Table of transverse speed of sound, elastic constant C33 and elastic constant C11 for crystals that contain phosphorus

The table below gives the transverse speed of sound, elastic constant C33 and elastic constant C11 of 12 crystals that contain phosphorus, all calculated with PET-MAD-S 1.6 in UPET.

| crystal | transverse speed of sound (km/s) | C33 (GPa) | C11 (GPa) |
|---|---|---|---|
| In4Sb3P (P-4m2) | 2.04 | 66.8 | 83 |
| Al6AsP5 (P3m1) | 4.23 | 158.9 | 148 |
| Ga4SbAs2P (P3m1) | 2.78 | 145.2 | 118 |
| Al3In3Sb4P2 (P3m1) | 2.34 | 101.5 | 91 |
| Al5GaP2N4 (P3m1) | 4.71 | 294.9 | 233 |
| K6NbPSe8 (R3) | 1.23 | 27.8 | 23 |
| Al4In2PN5 (P3m1) | 3.65 | 300.1 | 240 |
| AlIn4As2P3 (R3m) | 2.53 | 124.5 | 110 |
| ScAlP2 (P3m1) | 2.68 | 119.0 | 103 |
| Ga2SbP (P-4m2) | 2.74 | 97.5 | 118 |
| AlGa2As2P (I-4m2) | 3.12 | 108.4 | 135 |
| Al5As3P2 (R3m) | 3.65 | 146.3 | 137 |

- A higher transverse speed of sound generally goes with a higher elastic constant C11 in this table, with some exceptions.
- Compared with Al4In2PN5, Al6AsP5 has the higher transverse speed of sound (4.23 km/s against 3.65 km/s) and yet the lower elastic constant C11 (148 GPa against 240 GPa).
- A mean transverse speed of sound of 3.36 km/s is found for the 8 crystals that contain aluminium, and one of 2.20 km/s for the remainder.

Such calculations leave open whether each of these crystals can be made, and some of them exist only on paper.